# Density of states near the Fermi level, volume per atom and density of crystals of two elements

The following table gives density of states near the Fermi level, volume per atom and density for 16 crystals of two elements, as calculated by SIESTA 5.4.2 at the PW91 level. Mean atomic masses are obtained from the formulas and are independent of the calculations.

```
crystal    structure  DOS within 0.2 eV of the Fermi level (states/eV per atom)  volume per atom (Å³)  density (g/cm³)  mean atomic mass (u)
RuSi       CsCl type                                                       0.13                12.806             8.37                    65
Li2Mg           Cmcm                                                       0.49                20.550             1.03                    13
NiSi            Pnma                                                       0.29                12.253             5.88                    43
LiAu       CsCl type                                                       0.23                15.251            11.10                   102
IrSi       CsCl type                                                       1.14                13.668            13.38                   110
SiC          WC type                                                       0.30                 9.379             3.55                    20
Re7W            Pmmm                                                       0.84                15.236            20.26                   186
MnFe2           Fmmm                                                       1.08                11.286             8.17                    56
TiIr       CsCl type                                                       1.72                15.150            13.16                   120
NbRh3     Cu3Au type                                                       0.61                14.817            11.25                   100
BaAl2    cubic Laves                                                       0.55                25.892             4.09                    64
NaZn2         P6/mmm                                                       0.35                18.565             4.58                    51
MnZn       CsCl type                                                       0.56                13.336             7.49                    60
Ta2Cl           C2/m                                                       0.66                18.233            12.06                   132
InAu          P4/mmm                                                       0.40                21.768            11.89                   156
AlCu       NiAs type                                                       0.32                13.864             5.42                    45
```

Among the crystals listed, density is highest for Re7W and lowest for Li2Mg, with 20.26 g/cm³ and 1.03 g/cm³ respectively. Crystals with a higher mean atomic mass tend to have a higher density. One exception: mean atomic mass is 64 u for BaAl2 and 43 u for NiSi, while density is 4.09 g/cm³ for BaAl2 and 5.88 g/cm³ for NiSi, so the density of BaAl2 is lower despite its higher mean atomic mass. BaAl2 is less dense than NiSi even though its atoms are heavier. The reason is that they take up more room: 25.892 Å³ per atom against 12.253 Å³.

Volumes from PW91 tend to be slightly above measured values, so the densities are slightly low.